Below are density, effective electron mass and volume per atom of 10 crystals of space group F-43m. All values were calculated in ABINIT 10.8.3 with PBE.

| crystal | density (g/cm³) | electron mass (mₑ) | volume per atom (Å³) |
|---|---|---|---|
| KBH4 | 1.18 | 0.69 | 12.64 |
| ZrSiO4 | 2.14 | 0.67 | 23.69 |
| CsKSnCl6 | 2.87 | 0.61 | 32.32 |
| Mg4SiSnO8 | 4.12 | 0.33 | 10.71 |
| TlClO4 | 4.22 | 0.81 | 19.91 |
| Al5AgSe8 | 4.62 | 0.09 | 22.46 |
| CaCdCo4O8 | 5.67 | 0.92 | 10.80 |
| SrMgTaAlO6 | 5.97 | 0.37 | 11.57 |
| BaSrTiSnO6 | 6.06 | 0.47 | 13.36 |
| BaSrHfTiO6 | 6.74 | 0.67 | 13.49 |

Of all entries, BaSrHfTiO6 has the highest density and KBH4 the lowest density, at 6.74 g/cm³ and 1.18 g/cm³. Density and volume per atom show no clear relation in this table. Density is the mean atomic mass divided by the volume per atom. With mass in u and volume in Å³, the quotient times 1.6605 gives g/cm³. The 3 crystals that contain strontium have a mean density of 6.26 g/cm³, the others one of 3.55 g/cm³.